Below are change in volume per atom and distance to the site's neighbours for 7 point defects in crystals that contain antimony. All numbers come from vdW-DF-cx calculations run in SIESTA.

```
crystal    crystal structure                                              defect  change in volume (%)  mean distance to neighbours (Å)
SrCu2Sb2              P4/nmm                                              25% Bi                   2.2                           2.7239
Al4GaSb5                Imm2                                              10% Te                   1.1                           2.7724
In2SbP                  Pmm2                                            12.5% Te                   1.0                           2.9126
Li2RuSb2                Cmcm                                              25% Sn                  -0.4                           3.1064
In4Sb2AsP                R3m  6.25% Si, −0.5% biaxial strain in the (0001) plane                  -1.1                           2.4965
Sb                      R-3m                                            12.5% Ge                  -3.9                           2.8239
Al3InSb4               P-43m                                              25% Ge                  -4.7                           2.5599
```

Between In4Sb2AsP with 6.25% Si (2.4965 Å) and Li2RuSb2 with 25% Sn (3.1064 Å) lies the whole spread of distance to the site's neighbours in this table. Within this set, the distance to the site's neighbours cannot be read off from the change in volume per atom. The 3 crystals that contain indium have a mean distance to the site's neighbours of 2.6563 Å. The others average 2.8567 Å.